For 9 crystals of space group Pmmm that contain molybdenum, the lattice parameter a and density of states near the Fermi level given below were calculated with r2SCAN using VASP 6.6.1.

```
crystal     a (Å)  DOS within 0.2 eV of the Fermi level (states/eV per atom)
Hf2TiMoSi4  3.666                                                       0.54
HfTi2MoSi4  3.596                                                       0.52
ZrMoSiGe    3.533                                                       0.52
Ti3MoSi4    3.525                                                       0.55
Nb3Ru4Mo    2.977                                                       1.04
AgPtW3Mo3   3.970                                                       0.62
TaW2Mo      3.196                                                       0.38
Ta3Mo5      3.208                                                       0.54
Ti2VMoSi4   3.445                                                       0.55
```

AgPtW3Mo3 has the largest lattice parameter a in the table, at 3.970 Å, and Nb3Ru4Mo the smallest, at 2.977 Å. Here density of states near the Fermi level gives no clear indication of lattice parameter a.